### Computed volume per atom, density and formation energy of selected crystals that contain lithium

The following entries cover 9 crystals that contain lithium. Their volume per atom, density and formation energy are calculated values, obtained with PBE in GPAW 26.7.0. The mean atomic mass requires no calculation beyond the formula itself.

<table>
<tr><th>crystal</th><th>volume per atom (Å³)</th><th>density (g/cm³)</th><th>mean atomic mass (u)</th><th>formation energy (eV/atom)</th></tr>
<tr><td>Li3Pt3Sn2 (Pmm2)</td><td>16.257</td><td>10.8</td><td>105</td><td>-0.514</td></tr>
<tr><td>Li6AlIn5 (P3m1)</td><td>19.457</td><td>4.6</td><td>54</td><td>-0.261</td></tr>
<tr><td>LiBe2GePb (P4/nmm)</td><td>17.054</td><td>5.9</td><td>61</td><td>0.186</td></tr>
<tr><td>NaLiTa2O6 (R32)</td><td>11.632</td><td>7.0</td><td>49</td><td>-2.634</td></tr>
<tr><td>LiGaAsCl (I2_12_12_1)</td><td>23.598</td><td>3.3</td><td>47</td><td>-0.752</td></tr>
<tr><td>LiMg2Sc3In2 (P-4m2)</td><td>21.871</td><td>4.0</td><td>53</td><td>-0.285</td></tr>
<tr><td>NaLiNbVS6 (R3)</td><td>23.198</td><td>2.6</td><td>37</td><td>-0.922</td></tr>
<tr><td>LiAl2AgSi2 (P-3m1)</td><td>17.819</td><td>3.5</td><td>37</td><td>0.094</td></tr>
<tr><td>LiNb (CsCl type)</td><td>15.410</td><td>5.4</td><td>50</td><td>0.652</td></tr>
</table>

On the whole, the density is lower where the volume per atom is larger. The tendency does not hold for Li3Pt3Sn2 and NaLiTa2O6. With a volume per atom of 16.257 Å³, Li3Pt3Sn2 exceeds NaLiTa2O6 (11.632 Å³), while its density of 10.8 g/cm³ is higher than the 7.0 g/cm³ of NaLiTa2O6.

Its atoms being heavier on average (105 u against 49 u), Li3Pt3Sn2 is denser than NaLiTa2O6 in spite of its larger volume per atom. Because density is mean atomic mass divided by volume per atom, the difference in mass decides the matter. The density is highest for Li3Pt3Sn2 and lowest for NaLiNbVS6, the two values being 10.8 g/cm³ and 2.6 g/cm³.